The table lists band gap and formation energy for 11 crystals of space group Cmmm that contain oxygen, calculated with LDA in ABINIT 10.8.3. Mean atomic masses are obtained from the formulas, not from the calculations.

```
crystal	band gap (eV)	mean atomic mass (u)	formation energy (eV/atom)
HfSnO4	2.468	60.20	-2.960
TaRuO4	0.000	57.67	-2.280
Re3MoO12	0.000	52.91	-2.084
W3MoO12	0.222	52.47	-2.408
HfSiO4	1.852	45.10	-3.387
NbRuO4	0.000	43.00	-2.169
Si2SnPbO8	1.173	42.51	-2.170
HfSi2SnO8	3.088	40.11	-2.904
VRuO4	0.000	36.00	-2.068
Si2GeSnO8	2.890	31.29	-2.487
NbAlO4	1.402	30.65	-3.163
```

Of all entries, VRuO4 has the highest formation energy, −2.068 eV/atom, and HfSiO4 the lowest, −3.387 eV/atom. Crystals with a larger band gap mostly have a lower formation energy. The tendency does not hold for HfSi2SnO8 compared with HfSiO4. Although the band gap of HfSi2SnO8 is larger (3.088 eV against 1.852 eV), its formation energy, −2.904 eV/atom, is higher than the −3.387 eV/atom of HfSiO4. For VRuO4 −2.068 eV/atom, NbRuO4 −2.169 eV/atom, TaRuO4 −2.280 eV/atom, which differ only in one element taken from successive periods of the same group, each step down the group lowers the formation energy. The 3 crystals that contain hafnium have a mean formation energy of −3.084 eV/atom. The others have a mean of −2.354 eV/atom.